**Calculated surface energy and mean nearest-neighbour distance of films that contain gallium**

Consider 7 films that contain gallium. For each of them, surface energy and mean nearest-neighbour distance were calculated with PET-OMat-S, using UPET 0.3.1, and the results are collected in the table.

| crystal | crystal structure | film | surface energy (J/m²) | mean nearest-neighbour distance (Å) |
|---|---|---|---|---|
| Al2Ga2SbAs3(11-20) | R3m | 4.1 Å | 0.46 | 2.46 |
| GaIn4P5(11-20) | R3m | 4.1 Å | 0.46 | 2.46 |
| GaInAs2(11-20) | R3m | 6.2 Å | 0.48 | 2.53 |
| AlGaO3(100) | C2/m | 17.7 Å | 0.64 | 1.86 |
| Ga5InN6(10-10) | P31m | 9.7 Å | 1.56 | 1.93 |
| AlGaFe3(10-11) | R-3m | 8.3 Å | 1.73 | 2.44 |
| Al2GaPtRu2(100) | Cmmm | 10.6 Å | 1.83 | 2.59 |

Within this table, surface energy and mean nearest-neighbour distance show no clear relation.